Table of elastic constant C44 and mean nearest-neighbour distance for crystals of the CsCl type

The table lists 17 crystals of the CsCl type with their elastic constant C44 and mean nearest-neighbour distance. All values were calculated with PET-OMAD-S in UPET.

| crystal | C44 (GPa) | mean nearest-neighbour distance (Å) |
|---|---|---|
| AlRh | 113 | 2.5718 |
| AlRu | 123 | 2.5757 |
| AlPt | 83 | 2.6494 |
| TiOs | 113 | 2.6507 |
| TiRe | 68 | 2.6701 |
| TaMo | 42 | 2.7669 |
| CdPd | 78 | 2.7806 |
| TiNb | 3 | 2.7923 |
| GaAg | 4 | 2.7955 |
| MgAg | 52 | 2.8409 |
| CdAg | 53 | 2.8650 |
| YRh | 38 | 2.9270 |
| YZn | 43 | 3.0493 |
| LaTl | 25 | 3.3825 |
| CaLa | 17 | 3.6476 |
| RbI | 5 | 3.7696 |
| SrCa | 17 | 3.8945 |

In most cases, the crystal with the larger mean nearest-neighbour distance has the lower elastic constant C44. Some pairs break this pattern. Against the trend, the elastic constant C44 of YZn is higher than that of TiNb, at 43 GPa against 3 GPa. This holds although the mean nearest-neighbour distance of YZn is larger, at 3.0493 Å against 2.7923 Å.